Crystals that contain magnesium with their computed elastic constant C12 and longitudinal speed of sound

Listed are 8 crystals that contain magnesium together with their elastic constant C12 and longitudinal speed of sound. The numbers come from calculations with SevenNet-0, run in SevenNet.

```
crystal,structure,C12 (GPa),longitudinal speed of sound (km/s)
Mg6InSn,P4/mmm,31.62,3.71
Mg4CuSe5,I4/mmm,39.75,4.67
MgCd2CoO4,P3m1,77.96,4.88
Mg4Zn4Se3S5,R3m,43.69,5.04
MgZnCdO3,P3m1,126.93,6.04
Mg4Zn3O7,R-3m,102.18,7.10
MgGeN2,R-3m,136.09,7.71
Mg2ZrTiO6,P4/mmm,174.91,8.26
```

As a rough rule in this set, the higher the longitudinal speed of sound, the higher the elastic constant C12, with some pairs breaking the pattern. There are exceptions, Mg4Zn4Se3S5 among them. Its longitudinal speed of sound (5.04 km/s) is higher than that of MgCd2CoO4 (4.88 km/s), while its elastic constant C12 (43.69 GPa) is lower than that of MgCd2CoO4 (77.96 GPa).

A mean elastic constant C12 of 120.50 GPa is found for the 4 crystals that contain oxygen, against 62.79 GPa for the remaining ones. At 174.91 GPa, Mg2ZrTiO6 tops the table in elastic constant C12, while Mg6InSn sits at the bottom with 31.62 GPa.